Calculated values of defect formation energy and gap between filled and empty levels across point defects in crystals that contain germanium

The table lists the defect formation energy and gap between filled and empty levels of 8 point defects in crystals that contain germanium. We calculate all values with r2SCAN in GPAW.

<table>
<tr><th>crystal</th><th>crystal structure</th><th>defect</th><th>defect formation energy (eV)</th><th>gap between filled and empty levels (eV)</th></tr>
<tr><td>SiGeO4</td><td>I-4</td><td>Ge vacancy, cell of 29 atoms</td><td>9.7</td><td>4.09</td></tr>
<tr><td>SiGe3O8</td><td>C2</td><td>O interstitial, cell of 25 atoms</td><td>2.0</td><td>3.69</td></tr>
<tr><td>Si5GeSn2</td><td>Cmm2</td><td>Ge-on-Sn antisite, cell of 32 atoms</td><td>-0.3</td><td>0.41</td></tr>
<tr><td>ZrGeTe4</td><td>Cmc2_1</td><td>Ge-on-Zr antisite, cell of 36 atoms</td><td>4.3</td><td>0.13</td></tr>
<tr><td>RuGe</td><td>CsCl type</td><td>Ru vacancy, cell of 31 atoms</td><td>1.4</td><td>0.00</td></tr>
<tr><td>GeO2</td><td>P4_2/mnm</td><td>Ge vacancy, cell of 23 atoms</td><td>12.3</td><td>0.00</td></tr>
<tr><td>SiGe</td><td>zinc blende</td><td>Ge vacancy, cell of 53 atoms</td><td>3.4</td><td>0.00</td></tr>
<tr><td>ZnGeN2</td><td>R3m</td><td>Ge-on-Zn antisite, cell of 28 atoms</td><td>1.6</td><td>0.00</td></tr>
</table>

For the 3 entries that contain oxygen, the average gap between filled and empty levels comes to 2.59 eV, while the remaining entries average 0.11 eV. In this set, the gap between filled and empty levels does not follow the defect formation energy in any evident way. We consider only neutral defects, and their energies use the pure elements as reference for added or removed atoms.